## Table: mean nearest-neighbour distance and effective electron mass of crystals that contain indium

For 9 crystals that contain indium, the table lists mean nearest-neighbour distance and effective electron mass. These are calculated values, obtained with PBE in VASP. I worked out the mean atomic mass from each formula, so it isn't a product of the calculations.

\begin{tabular}{lrrrr}
\hline
crystal & structure & mean nearest-neighbour distance (Å) & electron mass (mₑ) & mean atomic mass (u) \\
\hline
AlGaIn2N4 & P3m1 & 2.01 & 0.080 & 48 \\
ZnIn2S4 & spinel & 2.47 & 0.112 & 60 \\
AlGaInP3 & Cc & 2.41 & 0.121 & 51 \\
MgIn2O4 & spinel & 2.10 & 0.247 & 45 \\
Al5In3O12 & P1 & 1.94 & 0.288 & 34 \\
Al5GaIn2O12 & P1 & 1.84 & 0.315 & 31 \\
Y2Sc4InN7 & R3m & 2.32 & 0.322 & 41 \\
Y2Al2GaInN6 & P1 & 2.00 & 0.363 & 42 \\
SrLaInO4 & I4mm & 2.19 & 0.384 & 58 \\
\hline
\end{tabular}

The mean nearest-neighbour distance is largest for ZnIn2S4, at 2.47 Å, and smallest for Al5GaIn2O12, at 1.84 Å. If you compare two crystals, the one with the higher mean atomic mass usually has the larger mean nearest-neighbour distance as well. The trend breaks down for AlGaIn2N4 and Y2Sc4InN7. Although AlGaIn2N4 has the higher mean atomic mass of the two (48 u and 41 u), its mean nearest-neighbour distance is smaller than that of Y2Sc4InN7 (2.01 Å and 2.32 Å).